# Computed mean nearest-neighbour distance and surface energy for a set of films with (010) faces that contain nitrogen

Calculations with MACE-MPA-0 in MACE 0.3.16 yielded the mean nearest-neighbour distance and surface energy of 15 films with (010) faces that contain nitrogen, which are listed below.

| crystal | crystal structure | film | mean nearest-neighbour distance (Å) | surface energy (J/m²) |
|---|---|---|---|---|
| Ti2NbCN2(010) | Imm2 | 8.6 Å | 2.0783 | 1.489 |
| Zr4CN3(010) | C2/m | 8.0 Å | 2.2078 | 2.486 |
| Sc3In2N5(010) | Immm | 6.9 Å | 2.2399 | 1.084 |
| AlBN2(010) | Cm | 4.0 Å | 1.5282 | 2.092 |
| ZrTiNbN3(010) | Imm2 | 4.4 Å | 2.1845 | 1.397 |
| GaInN2(010) | R-3m | 4.8 Å | 2.1075 | 1.386 |
| GeSn2N4(010) | P2_1/m | 6.6 Å | 1.9017 | 1.300 |
| Zr2HfN3(010) | Immm | 4.5 Å | 2.1748 | 1.365 |
| CsCN(010) | Amm2 | 17.2 Å | 1.8796 | 0.184 |
| TiMo3CN(010) | Imm2 | 6.4 Å | 2.0421 | 2.051 |
| Zr2VCN2(010) | Imm2 | 4.5 Å | 2.1184 | 1.605 |
| HfTiNbN3(010) | Imm2 | 6.5 Å | 2.1434 | 1.274 |
| TaNbCN(010) | Cm | 4.5 Å | 2.0986 | 2.414 |
| Ti2N2O(010) | Cc | 7.7 Å | 1.8964 | 1.262 |
| TaW2CN2(010) | Amm2 | 4.4 Å | 2.0844 | 2.175 |

The mean nearest-neighbour distance and the surface energy appear to be unrelated in this table. Despite a similar mean nearest-neighbour distance, 1.9017 Å for GeSn2N4(010) and 1.8796 Å for CsCN(010), the two crystals differ considerably in surface energy: 1.300 J/m² and 0.184 J/m². Of all entries, Sc3In2N5(010) shows the largest mean nearest-neighbour distance, 2.2399 Å, and AlBN2(010) the smallest, 1.5282 Å.